The table lists maximum atomic spin moment and lattice parameter c for 6 crystals of space group I4/mmm, calculated with PBE+U in SIESTA 5.4.2.

\begin{tabular}{lrr}
\hline
crystal & max. spin moment of an atom (μB) & c (Å) \\
\hline
Rb3MnF6 & 3.775 & 9.8983 \\
NbCrF6 & 3.748 & 8.7069 \\
Rb3CrF6 & 2.868 & 9.4692 \\
K2CoF4 & 2.690 & 13.0679 \\
K2NiF4 & 1.773 & 13.1723 \\
K2NiO2 & 1.452 & 13.1032 \\
\hline
\end{tabular}

Of all entries, K2NiF4 shows the largest lattice parameter c (13.1723 Å) and NbCrF6 the smallest (8.7069 Å). The table shows lattice parameter c falling as maximum atomic spin moment rises. Crystals with a larger maximum atomic spin moment mostly have a smaller lattice parameter c. Rb3MnF6 and NbCrF6 go against this tendency. Rb3MnF6 has the larger maximum atomic spin moment (3.775 μB against 3.748 μB), yet its lattice parameter c is larger: 9.8983 Å against 8.7069 Å. The 3 crystals that contain potassium have a mean lattice parameter c of 13.1145 Å. The others average 9.3581 Å.